### Crystals of space group P3m1: band gap, formation energy and density

TPSS calculations in VASP supplied the band gap, formation energy and density of the 12 crystals of space group P3m1 in the following table.

```json
[
  {"crystal": "Mg2SeS", "band gap (eV)": 3.0, "formation energy (eV/atom)": -1.42, "density (g/cm³)": 2.67},
  {"crystal": "Al6SbP5", "band gap (eV)": 0.3, "formation energy (eV/atom)": -0.51, "density (g/cm³)": 2.75},
  {"crystal": "MgGeN2", "band gap (eV)": 0.2, "formation energy (eV/atom)": -0.44, "density (g/cm³)": 4.31},
  {"crystal": "AlGa2SbN2", "band gap (eV)": 0.0, "formation energy (eV/atom)": -0.42, "density (g/cm³)": 5.47},
  {"crystal": "ZnHgSe2", "band gap (eV)": 0.0, "formation energy (eV/atom)": -0.39, "density (g/cm³)": 6.60},
  {"crystal": "AlInAsP", "band gap (eV)": 0.9, "formation energy (eV/atom)": -0.34, "density (g/cm³)": 4.18},
  {"crystal": "K2GeSnSb2", "band gap (eV)": 0.2, "formation energy (eV/atom)": -0.31, "density (g/cm³)": 4.11},
  {"crystal": "Hg2SeS", "band gap (eV)": 0.0, "formation energy (eV/atom)": -0.14, "density (g/cm³)": 7.35},
  {"crystal": "Al2Ga3InSb6", "band gap (eV)": 0.0, "formation energy (eV/atom)": -0.10, "density (g/cm³)": 5.01},
  {"crystal": "InAg2Au", "band gap (eV)": 0.0, "formation energy (eV/atom)": -0.01, "density (g/cm³)": 11.79},
  {"crystal": "Ru2SiGe3", "band gap (eV)": 0.0, "formation energy (eV/atom)": 0.14, "density (g/cm³)": 7.40},
  {"crystal": "B6Sb5As", "band gap (eV)": 0.7, "formation energy (eV/atom)": 0.35, "density (g/cm³)": 5.89}
]
```

On the whole, the band gap is smaller where the density is higher. An exception is B6Sb5As: its density is higher than that of MgGeN2 (5.89 g/cm³ against 4.31 g/cm³), yet its band gap is larger (0.7 eV against 0.2 eV). The highest density belongs to InAg2Au (11.79 g/cm³) and the lowest to Mg2SeS (2.67 g/cm³).